### Calculated electron affinity, band gap and ionisation energy of single layers

The table reports electron affinity, band gap and ionisation energy for 15 single layers. These values were not measured but calculated, with PW91 in SIESTA 5.4.2.

```
crystal    electron affinity (eV)  band gap (eV)  ionisation energy (eV)
PI3                           3.8           2.04                     5.8
CrBr3                         4.9           1.51                     6.4
ZrSe2                         5.1           0.55                     5.7
GaHO2                         3.0           2.84                     5.9
ZrTiSnS6                      6.0           0.44                     6.4
GeSn3Se7S                     5.5           0.51                     6.1
TiSnS4                        6.5           0.00                     6.6
SbI3                          3.9           2.24                     6.1
GeO                           3.0           2.47                     5.5
BiI3                          3.9           2.57                     6.4
AsI3                          3.9           2.18                     6.1
PtSe2                         4.4           1.32                     5.7
Zr2HfS6                       5.2           1.16                     6.4
SnO                           3.0           2.05                     5.1
AlF3                          2.3           8.45                    10.8
```

The electron affinity is largest for TiSnS4 (6.5 eV) and smallest for AlF3 (2.3 eV). Across the table, a larger electron affinity mostly coincides with a smaller band gap. An exception to this tendency is provided by BiI3 and SnO: BiI3 has the larger electron affinity of the two (3.9 eV against 3.0 eV), yet its band gap (2.57 eV) is larger than that of SnO (2.05 eV). The 4 crystals that contain sulfur have a mean electron affinity of 5.8 eV, compared with 3.7 eV for the remaining crystals.